The table below lists the density, Debye temperature and longitudinal speed of sound of 8 crystals that contain gallium, calculated with MACE-MPA-0 in MACE 0.3.16.

\begin{tabular}{lrrrr}
\hline
crystal & structure & density (g/cm³) & elastic Debye temperature (K) & longitudinal speed of sound (km/s) \\
\hline
GaAuTe2 & R3m & 6.76 & 129.30 & 2.7 \\
Al2Ga3InSb4As2 & C2 & 6.07 & 189.66 & 3.4 \\
AlGa2InSb4 & Pm & 5.10 & 224.99 & 3.9 \\
Ga4SbAsP2 & R3m & 4.73 & 305.04 & 4.8 \\
GaInS3 & R32 & 4.51 & 265.57 & 4.9 \\
AlGaTlP3 & Imm2 & 4.77 & 308.40 & 5.1 \\
Y5GaN6 & P-6m2 & 5.02 & 407.03 & 5.9 \\
GaCuSiSnO6 & R3 & 5.87 & 506.80 & 6.6 \\
\hline
\end{tabular}

Where the longitudinal speed of sound is higher, the Debye temperature is in most cases higher too. One case against the tendency: GaInS3, with a higher longitudinal speed of sound than Ga4SbAsP2 (4.9 km/s against 4.8 km/s), has a Debye temperature of 265.57 K, which is lower than the 305.04 K of Ga4SbAsP2. Taking only the 3 crystals that contain indium, the mean Debye temperature comes to 226.74 K. The remaining crystals give 331.31 K.